The formation energy, effective electron mass and mean nearest-neighbour distance of crystals that contain sodium

Calculations with PBE in VASP 6.6.1 gave the formation energy, effective electron mass and mean nearest-neighbour distance of 15 crystals that contain sodium. The table below shows the results.

| crystal | formation energy (eV/atom) | electron mass (mₑ) | mean nearest-neighbour distance (Å) |
|---|---|---|---|
| NaLi4Ag3Se4 (P-43m) | -0.7750 | 0.1 | 2.72 |
| BaNa3Sr2P3 (Amm2) | -0.8006 | 0.2 | 3.03 |
| Na2SbH2Cl (Pm) | -0.5112 | 0.2 | 2.25 |
| NaAlS2 (P3m1) | -0.9670 | 0.3 | 2.31 |
| Na6BiSbO8 (P2) | -1.5273 | 0.4 | 2.17 |
| Na3LiBr3Cl (R3m) | -1.6407 | 0.4 | 2.60 |
| NaLiH4Cl2O2 (Cmcm) | -1.3551 | 0.5 | 1.47 |
| Na4TaSbAs4 (I222) | -0.3397 | 0.7 | 2.71 |
| NaYZnN2 (I4mm) | -0.5629 | 0.7 | 2.02 |
| NaPb2IO6 (Fm-3m) | -0.9514 | 0.8 | 2.14 |
| NaLi3C2O6 (C2/m) | -1.7866 | 0.8 | 1.56 |
| Na6CuAuO4 (Cmmm) | -1.1261 | 1.0 | 2.12 |
| Na2LiCo3O6 (C2/m) | -1.3710 | 2.0 | 2.01 |
| Na3LiNb4O12 (R3) | -2.5613 | 2.3 | 1.98 |
| NaLiN2O6 (R-3) | -0.9730 | 2.9 | 1.48 |

The effective electron mass and the mean nearest-neighbour distance tend to move in opposite directions. A larger effective electron mass usually goes with a smaller mean nearest-neighbour distance. The tendency does not hold for Na6CuAuO4 and NaLiH4Cl2O2. The effective electron mass of Na6CuAuO4 is larger: 1.0 mₑ against 0.5 mₑ. But its mean nearest-neighbour distance is larger: 2.12 Å against 1.47 Å. The comparison of Na4TaSbAs4 with Na2SbH2Cl also runs against the tendency. The effective electron mass of Na4TaSbAs4 is 0.7 mₑ, and that of Na2SbH2Cl is 0.2 mₑ. The mean nearest-neighbour distance of Na4TaSbAs4, however, is larger, at 2.71 Å compared with 2.25 Å. The mean nearest-neighbour distance ranges from 1.47 Å for NaLiH4Cl2O2 to 3.03 Å for BaNa3Sr2P3.